Listed below are 8 crystals that contain tantalum together with their elastic constant C12, elastic constant C11 and Young's modulus, as calculated with PBEsol using the unnamed code.

```
crystal   structure  C12 (GPa)  C11 (GPa)  Young's modulus (GPa)
TaV2N3        P-6m2        199        650                 626.78
HfTa3C4       Pm-3m        113        739                 566.16
TiTaNbN3       I4mm        311        551                 440.87
Ta2BP          R-3m        111        386                 330.95
TaPt4          I4/m        211        411                 283.42
Ta3Mo5        Im-3m        163        443                 267.80
TaWSi2C4       P3m1        126        373                 236.64
Ti2TaW5      I4/mmm        183        357                 194.05
```

With 739 GPa, the elastic constant C11 of HfTa3C4 is the highest in the table. That of Ti2TaW5, 357 GPa, is the lowest. The table shows a tendency for the elastic constant C11 to be higher in crystals whose Young's modulus is higher. The comparison of Ta2BP with Ta3Mo5 departs from the trend: the Young's modulus is 330.95 GPa for Ta2BP and 267.80 GPa for Ta3Mo5, but the elastic constant C11 is 386 GPa and 443 GPa, so Ta2BP has the lower value.